For 17 crystals of space group P3m1, the table gives the elastic constant C33, volume per atom and maximum zone-centre phonon frequency without LO shift as calculated with SevenNet-l3i5 in SevenNet 0.13.0. The mean atomic mass is not a calculated result. It follows from the formula.

```
crystal      C33 (GPa)  volume per atom (Å³)  mean atomic mass (u)  max. phonon at Γ, no LO shift (cm⁻¹)
Co2Ni2SiGe         321                11.215                    56                                 386.8
NbMoSi3C5          303                11.612                    33                                 863.7
TiNbCo8W2          360                12.246                    82                                 392.6
NbVC               353                12.759                    52                                 612.0
Zr3Si5C8           261                12.799                    32                                 818.4
ZnCdCuO3           157                13.638                    48                                 525.9
MgZn2SnO4          144                13.944                    42                                 544.6
Ti2Co2NiSi4        153                14.084                    43                                 399.0
Cu9AuSn2           111                14.946                    84                                 267.0
NiPt4Ge5           228                17.440                   120                                 231.2
AlCo2Ag2Bi          78                17.929                    95                                 343.0
GaCuS2             140                19.290                    49                                 366.0
Zn2Hg2SeS3         104                24.366                    88                                 303.4
Si3Ge3Sn2          100                25.088                    67                                 390.8
Si3GeSn2            95                25.410                    66                                 411.9
Cd6TeS5             79                27.682                    80                                 280.4
BaTiTe3             34                33.447                   114                                 168.5
```

The highest elastic constant C33 belongs to TiNbCo8W2 (360 GPa), the lowest elastic constant C33 to BaTiTe3 (34 GPa). Crystals with a larger volume per atom mostly have a lower elastic constant C33. An exception: NiPt4Ge5, with a larger volume per atom than MgZn2SnO4 (17.440 Å³ against 13.944 Å³), has an elastic constant C33 of 228 GPa, which is higher than the 144 GPa of MgZn2SnO4. Si3Ge3Sn2 and AlCo2Ag2Bi deviate too: the larger volume per atom belongs to Si3Ge3Sn2 (25.088 Å³, against 17.929 Å³ for AlCo2Ag2Bi), but so does the higher elastic constant C33 (100 GPa, against 78 GPa). Mean elastic constant C33: 339 GPa for the 3 crystals that contain niobium, 143 GPa for the rest.